For 9 films that contain nitrogen, the electron affinity, mean nearest-neighbour distance, band gap and surface energy were computed with PBEsol, using VASP. The results are given in the table.

```
crystal        crystal structure    film  electron affinity (eV)  mean nearest-neighbour distance (Å)  band gap (eV)  surface energy (J/m²)
InN(10-10)              wurtzite   9.2 Å                     4.9                               2.0943          0.340                  1.344
MgSnN2(11-20)               P3m1   6.8 Å                     4.7                               2.0101          0.455                  1.415
GaInN2(010)               Pmc2_1  17.5 Å                     4.7                               1.9858          0.482                  1.557
ZnSiN2(11-20)               R-3m   7.1 Å                     4.3                               1.9001          0.265                  2.352
InAlN2(100)               Pna2_1   5.7 Å                     4.2                               1.8683          1.303                  1.646
MgSiN2(11-20)                R3m   7.7 Å                     3.3                               1.7712          1.522                  1.130
Sc3Al2N5(100)               C2/m  13.2 Å                     3.2                               2.0290          0.884                  3.085
SiN2(001)                   Pa-3   6.7 Å                     2.7                               1.5885          3.111                  2.554
CsCSN(100)                  Pnma   7.9 Å                     1.3                               1.7844          4.172                  0.106
```

Crystals with a larger band gap mostly have a smaller electron affinity, though this is a tendency and not a strict rule. Compare MgSnN2(11-20) with ZnSiN2(11-20). Although MgSnN2(11-20) has the larger band gap (0.455 eV versus 0.265 eV), its electron affinity of 4.7 eV is larger than the 4.3 eV of ZnSiN2(11-20).

The electron affinity is largest for InN(10-10) (4.9 eV) and smallest for CsCSN(100) (1.3 eV). Averaged over the 3 crystals that contain indium, the electron affinity is 4.6 eV. For the remaining crystals the mean is 3.2 eV.